The table below lists the degree of spin polarisation near the Fermi level, density of states near the Fermi level, maximum atomic spin moment and formation energy of 17 crystals that contain manganese, calculated with PBEsol in GPAW.

| crystal | degree of spin polarisation (%) | DOS within 0.2 eV of the Fermi level (states/eV per atom) | max. spin moment of an atom (μB) | formation energy (eV/atom) |
|---|---|---|---|---|
| MnZnO2 (P-6m2) | 78.22 | 0.16 | 4.27 | -1.22 |
| MnGaSe2I (P2/m) | 11.03 | 0.31 | 3.95 | -0.21 |
| MnFeW4B4 (P4/m) | 16.16 | 0.44 | 1.67 | -0.45 |
| MnAl5Co2AuPt (Pm) | 25.43 | 0.45 | 1.54 | -0.52 |
| BaNbMnP2 (I-4m2) | 25.11 | 0.53 | 2.25 | -0.82 |
| Ca2ZrMnBi4 (P-4m2) | 55.03 | 0.55 | 3.35 | -0.39 |
| Mn2CoCuGe2 (P-6m2) | 11.48 | 0.69 | 2.43 | -0.09 |
| MnCoS2 (R-3m) | 45.07 | 0.73 | 3.65 | -0.31 |
| Mn6AlSnC2 (P4/mmm) | 41.17 | 0.73 | 1.17 | -0.15 |
| MnFe2PtGe2 (P3m1) | 20.24 | 0.80 | 2.88 | -0.12 |
| Lu3Mn3Ga2Si (P-6) | 42.14 | 0.89 | 2.45 | -0.35 |
| MnCo2Pt5 (Cmmm) | 3.53 | 1.05 | 3.37 | -0.10 |
| MnFeCo3Ni3 (P-4m2) | 1.15 | 1.17 | 2.63 | -0.01 |
| Mn3Cd2Fe3 (P-6m2) | 45.61 | 1.26 | 1.91 | 0.37 |
| MnInFeCo (F-43m) | 22.47 | 1.26 | 2.48 | 0.19 |
| Mn5Mo3 (P4/mmm) | 48.64 | 1.37 | 1.79 | 0.13 |
| MnCoNi2 (F-43m) | 35.96 | 1.65 | 2.76 | 0.11 |

Crystals with a higher density of states near the Fermi level mostly have a higher formation energy as well. Lu3Mn3Ga2Si and Mn2CoCuGe2 go against this: Lu3Mn3Ga2Si has a density of states near the Fermi level of 0.89 states/eV per atom and Mn2CoCuGe2 one of 0.69 states/eV per atom, but the formation energy is -0.35 eV/atom for Lu3Mn3Ga2Si and -0.09 eV/atom for Mn2CoCuGe2, so that of Lu3Mn3Ga2Si is lower. Looking at the formation energy, MnZnO2 is at the low end of the table with -1.22 eV/atom and Mn3Cd2Fe3 at the high end with 0.37 eV/atom. Not every crystal here has necessarily been made. Calculations like these cannot tell which ones can be, and some exist only on paper.